This table reports the electron affinity, ionisation energy and minimum direct gap of 14 films that contain caesium, calculated with PBE0@PBE using GPAW 26.7.0. Structural relaxation had been carried out separately with PBEsol, prior to the calculations reported here.

| crystal | crystal structure | film | electron affinity (eV) | ionisation energy (eV) | minimum direct gap (eV) |
|---|---|---|---|---|---|
| CsRb2K3Br6(11-20) | – | 7 Å, Rb at the surface | 1.2 | 6.9 | 5.758 |
| Cs2S3(100) | Cmc2_1 | 11.4 Å | 2.0 | 5.3 | 3.296 |
| Cs3I2Br(100) | Cmmm | 6.3 Å | 0.9 | 5.9 | 5.036 |
| CsI(110) | CsCl type | 19.1 Å | 0.8 | 6.0 | 5.197 |
| CsGaSe3(010) | P2_1/c | 19.2 Å | 1.8 | 5.3 | 3.583 |
| CsK3Tl2Br6(11-20) | – | 7 Å, Tl at the surface | 1.7 | 6.8 | 5.120 |
| CsReN2F2(001) | C2/c | 12.2 Å | 2.9 | 6.1 | 3.204 |
| CsBSe3(001) | P2_1/c | 5.9 Å | 2.2 | 5.6 | 3.374 |
| Cs2PtBr6(110) | Fm-3m | 11.3 Å | 4.5 | 7.6 | 3.127 |
| CsKBr2(11-20) | – | 7 Å, Cs at the surface | 1.0 | 6.7 | 5.719 |
| CsK3Na2Br6(11-20) | – | 7 Å, Na at the surface | 1.6 | 7.3 | 5.724 |
| CsI3(010) | Pnma | 10.2 Å | 3.3 | 6.6 | 3.413 |
| CsMgCl3(10-10) | P6_3/mmc | 6.2 Å | 0.6 | 7.6 | 7.065 |
| CsCSN(100) | Pnma | 7.9 Å | 0.7 | 6.6 | 5.867 |

Of all entries, Cs2PtBr6(110) has the smallest minimum direct gap at 3.127 eV, whereas CsMgCl3(10-10) reaches 7.065 eV, the largest minimum direct gap listed. There is a general tendency for the electron affinity to be smaller where the minimum direct gap is larger.

One deviation concerns CsRb2K3Br6(11-20) and CsI(110), where the minimum direct gap is larger for CsRb2K3Br6(11-20) (5.758 eV, compared with 5.197 eV for CsI(110)) but the electron affinity of CsRb2K3Br6(11-20) (1.2 eV) is larger than that of CsI(110) (0.8 eV). A further counterexample is given by CsK3Na2Br6(11-20) relative to Cs3I2Br(100). Here the larger minimum direct gap belongs to CsK3Na2Br6(11-20) (5.724 eV vs. 5.036 eV), and yet CsK3Na2Br6(11-20) has a larger electron affinity, 1.6 eV as opposed to 0.9 eV. The 4 crystals that contain potassium have a mean minimum direct gap of 5.580 eV, compared with 4.316 eV for the rest.